## Elastic constant C44 and lattice parameter c of crystals of the WC type

The following table holds calculated values. It gives the elastic constant C44 and lattice parameter c for 10 crystals of the WC type. The calculations used PBEsol in the unnamed code.

| crystal | C44 (GPa) | c (Å) |
|---|---|---|
| RuW | 119.6 | 4.42 |
| MoC | 276.0 | 2.81 |
| AuRu | 55.0 | 4.60 |
| NbP | 198.2 | 3.32 |
| TaP | 215.3 | 3.32 |
| TaN | 255.5 | 2.87 |
| CuIr | 62.9 | 4.27 |
| NbN | 233.5 | 2.86 |
| CoCu | 53.4 | 4.17 |
| CuRh | 55.6 | 4.24 |

Where the lattice parameter c is larger, the elastic constant C44 is usually lower. Compare RuW with CoCu. The lattice parameter c is larger for RuW (4.42 Å against 4.17 Å). The elastic constant C44 is higher for RuW (119.6 GPa against 53.4 GPa). This runs against the tendency. Consider the 3 crystals that contain copper. Their elastic constant C44 has a mean of 57.3 GPa. The other crystals have a mean elastic constant C44 of 193.3 GPa. No crystal in the table has an elastic constant C44 above that of MoC, which is 276.0 GPa. None has an elastic constant C44 below that of CoCu, which is 53.4 GPa.